**Computed distance to the site's neighbours and substitution energy: point defects in crystals that contain germanium**

The table lists distance to the site's neighbours and substitution energy for 9 point defects in crystals that contain germanium, calculated with PBE in CP2K 2026.2.

```
crystal	crystal structure	defect	mean distance to neighbours (Å)	substitution energy (eV)
ZrGeTe	P4/nmm	Br-doped, cell of 24 atoms	3.2990	0.095
Si3Ge5	P-43m	Bi-doped, cell of 32 atoms	2.7338	1.463
GeSe2	–	Zr-doped, sheet, cell of 36 atoms	2.7146	-3.118
Si2Ge	P-3m1	Bi-doped, +1% biaxial strain in the (0001) plane, cell of 24 atoms	2.6827	1.743
Zr2Ge2PCl	P4mm	N-doped, cell of 24 atoms	2.5903	1.682
Si5Ge3	P3m1	Sb-doped, −3% biaxial strain in the (0001) plane, cell of 32 atoms	2.5823	1.272
Ge	P6_3/mmc	P-doped, cell of 36 atoms	2.4688	0.305
Si7Ge	R3	P-doped, −1.5% biaxial strain in the (0001) plane, cell of 32 atoms	2.3560	-0.131
SiGe	Imm2	N-doped, −1% biaxial strain in the (001) plane, cell of 32 atoms	2.2237	0.546
```

The substitution energy spans from −3.118 eV for Zr-doped GeSe2 to 1.743 eV for Bi-doped Si2Ge. Across these crystals, the distance to the site's neighbours says little about the substitution energy. Zr-doped GeSe2 and Bi-doped Si2Ge have nearly the same distance to the site's neighbours (2.7146 Å, 2.6827 Å) but clearly different substitution energies (−3.118 eV, 1.743 eV).

The defects are neutral, and their energies are for atoms exchanged with the pure elements.